**Table of minimum direct gap and formation energy for crystals of three elements**

For each of 16 crystals of three elements, the table gives the minimum direct gap and formation energy as calculated with LDA in CP2K.

```
crystal           minimum direct gap (eV)  formation energy (eV/atom)
GaAl3As4 (P-43m)                    1.258                      -0.455
MgSnO2 (I4mm)                       1.944                      -1.938
Ag3SiP7 (P2_1/m)                    0.287                      -0.079
SiCO4 (F-43m)                       6.746                      -1.868
Al3Sb2P (Imm2)                      0.838                      -0.309
B8SbN7 (Fmm2)                       1.456                      -0.621
Al2BN3 (P3m1)                       4.067                      -1.432
Si5GeSn2 (P-42m)                    0.348                       0.112
Zn2GeTe3 (P3m1)                     1.034                      -0.165
CdSnO3 (C2/m)                       0.484                      -1.499
HgPb3Se4 (R3m)                      0.681                      -0.222
YBiI6 (R3)                          2.718                      -1.341
AlGa4P5 (I-4m2)                     1.414                      -0.467
Cs4TiSe4 (P-43m)                    2.129                      -1.227
Si3SnO8 (P3m1)                      3.585                      -2.488
Mg3ZnO4 (Cm)                        2.393                      -2.456
```

- Where the formation energy is higher, the minimum direct gap is mostly smaller.
- Against this trend, AlGa4P5 has a minimum direct gap of 1.414 eV, which is larger than the 0.484 eV of CdSnO3, although its formation energy of -0.467 eV/atom is higher than the -1.499 eV/atom of CdSnO3.
- The same kind of exception appears when I compare Al2BN3 with MgSnO2. The formation energy of Al2BN3 is -1.432 eV/atom and that of MgSnO2 is -1.938 eV/atom, so Al2BN3 has the higher formation energy. Even so, the minimum direct gap of Al2BN3 (4.067 eV) is larger than that of MgSnO2 (1.944 eV).
- At the top of the formation energy range is Si5GeSn2 with 0.112 eV/atom, and at the bottom is Si3SnO8 with -2.488 eV/atom.
- The 5 crystals that contain oxygen have a mean formation energy of -2.050 eV/atom, the others a mean of -0.564 eV/atom.